Crystals of space group Pmm2 that contain germanium and their minimum optical phonon frequency, lattice parameter a and maximum zone-centre phonon frequency without LO shift

The minimum optical phonon frequency, lattice parameter a and maximum zone-centre phonon frequency without LO shift shown here for 8 crystals of space group Pmm2 that contain germanium were not measured but calculated, with GFN1-xTB as implemented in tblite.

| crystal | min. optical phonon at Γ (cm⁻¹) | a (Å) | max. phonon at Γ, no LO shift (cm⁻¹) |
|---|---|---|---|
| Si4Ge3Sn | 41.2 | 4.09 | 354.3 |
| SiGe2Sn | 43.8 | 4.17 | 339.5 |
| Ge7Sn | 46.0 | 4.15 | 237.8 |
| Si3Ge4Sn | 47.1 | 4.10 | 342.7 |
| HfSi5Ge2C4 | 56.4 | 3.52 | 740.7 |
| SiGe7 | 60.3 | 4.09 | 309.9 |
| Si5Ge2PbC4 | 66.8 | 3.50 | 627.0 |
| Si5Ge2SnC4 | 69.8 | 3.46 | 703.1 |

The largest lattice parameter a in the table was found for SiGe2Sn (4.17 Å), the smallest for Si5Ge2SnC4 (3.46 Å). A tendency was apparent for the lattice parameter a to be smaller in crystals whose minimum optical phonon frequency was higher.

An exception to this tendency was Ge7Sn: its minimum optical phonon frequency was higher than that of Si4Ge3Sn (46.0 cm⁻¹ against 41.2 cm⁻¹), yet its lattice parameter a was larger (4.15 Å against 4.09 Å). A mean lattice parameter a of 3.49 Å was found for the 3 crystals that contain carbon, and one of 4.12 Å for the rest.